The lattice parameter a, band gap and formation energy listed here for 12 crystals of space group P3m1 that contain selenium are calculated values. We obtained them with PBE+D4 in CP2K 2026.2. No calculation went into the mean atomic mass. It is derived from the formula of each crystal. The band gaps here were computed with PBE+D4, which usually gives smaller values than measurement.

| crystal | a (Å) | band gap (eV) | mean atomic mass (u) | formation energy (eV/atom) |
|---|---|---|---|---|
| Cd5HgTe4Se2 | 4.53 | 0.0 | 119 | -0.3511 |
| Cd3HgSe2S2 | 4.27 | 0.3 | 95 | -0.5059 |
| Zn5HgTe4Se2 | 4.25 | 0.0 | 100 | -0.3866 |
| Cd2HgSeS2 | 4.24 | 0.2 | 95 | -0.4932 |
| ZnCd5Se3S3 | 4.18 | 0.6 | 80 | -0.6390 |
| In4TeSe2S | 4.08 | 0.2 | 97 | -0.4582 |
| Zn3HgSe2S2 | 4.00 | 0.7 | 77 | -0.6300 |
| In2Se2S | 3.92 | 0.0 | 84 | -0.5506 |
| AlGaTeSe | 3.92 | 0.5 | 76 | -0.4845 |
| LiGaSeS | 3.88 | 0.0 | 47 | -0.6848 |
| GaInSeS | 3.82 | 0.7 | 74 | -0.5790 |
| Al4TeSe2S | 3.78 | 0.6 | 53 | -0.6162 |

As a rule, the mean atomic mass is higher where the formation energy is higher. This is a tendency, not a strict law. AlGaTeSe and In2Se2S go against this tendency. AlGaTeSe has the higher formation energy of the two (-0.4845 eV/atom against -0.5506 eV/atom), yet its mean atomic mass (76 u) is lower than that of In2Se2S (84 u). The formation energy ranges from -0.6848 eV/atom for LiGaSeS to -0.3511 eV/atom for Cd5HgTe4Se2. The 9 crystals that contain sulfur have a mean formation energy of -0.5730 eV/atom. The others have a mean of -0.4074 eV/atom.